### A table of crystals that contain tantalum with their minimum direct gaps

This table holds calculated minimum direct gaps for 19 crystals that contain tantalum. The method was PBE+U, run in SIESTA. Before these calculations, each crystal structure had been relaxed with PBEsol. The mean atomic mass is not a calculated result. It follows directly from the formula.

```json
[
  {"crystal": "Li2TaVO6", "structure": "R-3", "mean atomic mass (u)": 34, "minimum direct gap (eV)": 1.8},
  {"crystal": "Li2TaAsO6", "structure": "R-3", "mean atomic mass (u)": 37, "minimum direct gap (eV)": 3.1},
  {"crystal": "Li2TaNbO6", "structure": "R3", "mean atomic mass (u)": 38, "minimum direct gap (eV)": 3.6},
  {"crystal": "Li2TaNbO6", "structure": "R-3", "mean atomic mass (u)": 38, "minimum direct gap (eV)": 3.0},
  {"crystal": "Li2TaSbO6", "structure": "R-3", "mean atomic mass (u)": 41, "minimum direct gap (eV)": 3.3},
  {"crystal": "TaVO5", "structure": "P2/m", "mean atomic mass (u)": 45, "minimum direct gap (eV)": 1.3},
  {"crystal": "ScTaO4", "structure": "Cmc2_1", "mean atomic mass (u)": 48, "minimum direct gap (eV)": 3.4},
  {"crystal": "TaVO4", "structure": "Cmc2_1", "mean atomic mass (u)": 49, "minimum direct gap (eV)": 2.7},
  {"crystal": "TaNbO5", "structure": "P2/m", "mean atomic mass (u)": 51, "minimum direct gap (eV)": 2.3},
  {"crystal": "Ta3VO10", "structure": "Pm", "mean atomic mass (u)": 54, "minimum direct gap (eV)": 1.8},
  {"crystal": "Ta3VO10", "structure": "P4mm", "mean atomic mass (u)": 54, "minimum direct gap (eV)": 0.3},
  {"crystal": "TaSbO5", "structure": "P2/m", "mean atomic mass (u)": 55, "minimum direct gap (eV)": 1.2},
  {"crystal": "Ta3NbO10", "structure": "P4mm", "mean atomic mass (u)": 57, "minimum direct gap (eV)": 1.2},
  {"crystal": "Ta3NbO10", "structure": "Pm", "mean atomic mass (u)": 57, "minimum direct gap (eV)": 2.7},
  {"crystal": "Ta3SbO10", "structure": "Pmm2", "mean atomic mass (u)": 59, "minimum direct gap (eV)": 1.7},
  {"crystal": "Ta3SbO10", "structure": "P4mm", "mean atomic mass (u)": 59, "minimum direct gap (eV)": 1.6},
  {"crystal": "LaTaO4", "structure": "Cmc2_1", "mean atomic mass (u)": 64, "minimum direct gap (eV)": 3.4},
  {"crystal": "Ba2LaTaO6", "structure": "R-3", "mean atomic mass (u)": 69, "minimum direct gap (eV)": 3.8},
  {"crystal": "Ba2TaBiO6", "structure": "R-3", "mean atomic mass (u)": 76, "minimum direct gap (eV)": 2.6}
]
```

Do not look for a pattern between minimum direct gap and mean atomic mass here. The table shows none. The mean minimum direct gap is 1.6 eV for the 5 crystals that contain vanadium, and 2.6 eV for the rest.